Using Elk 10.4.9 at the LDA level, the densities of states near the Fermi level were worked out for 14 crystals that contain sulfur, as the table shows. The atomic positions and cells came from an earlier relaxation with r2SCAN+D3(BJ). The mean atomic mass in the table was not a result of the calculations. It followed directly from the chemical formula. Not all of these crystals were necessarily makeable, and calculations like these could not tell. Some existed only on paper.

| crystal | structure | DOS within 0.2 eV of the Fermi level (states/eV per atom) | mean atomic mass (u) |
|---|---|---|---|
| ReTeS | R3m | 0.81 | 115 |
| SnTeS | P6_3mc | 0.62 | 93 |
| ReMoSe2S2 | P-6m2 | 0.47 | 84 |
| TaMoSe2S2 | P-6m2 | 0.48 | 83 |
| TaWS4 | P-6m2 | 0.40 | 82 |
| TaS2 | R-3m | 0.53 | 82 |
| TaS2 | CdI2 type | 0.52 | 82 |
| HfS2 | P6_3/mmc | 0.15 | 81 |
| TiSn2Se3S3 | P3m1 | 0.10 | 69 |
| TaMoS4 | P-6m2 | 0.41 | 68 |
| TaNbS4 | P-6m2 | 0.86 | 67 |
| NbS2 | P6_3/mmc | 0.92 | 52 |
| ZrS2 | P6_3/mmc | 0.28 | 52 |
| TiS2 | P6_3/mmc | 0.43 | 37 |

Among these crystals, NbS2 had the highest density of states near the Fermi level, at 0.92 states/eV per atom, and TiSn2Se3S3 the lowest, at 0.10 states/eV per atom. The densities of states near the Fermi level did not follow the mean atomic masses in any evident way. Along the series TiS2 0.43 states/eV per atom, ZrS2 0.28 states/eV per atom, HfS2 0.15 states/eV per atom, in which one element moved down a group of the periodic table, the density of states near the Fermi level fell at every step.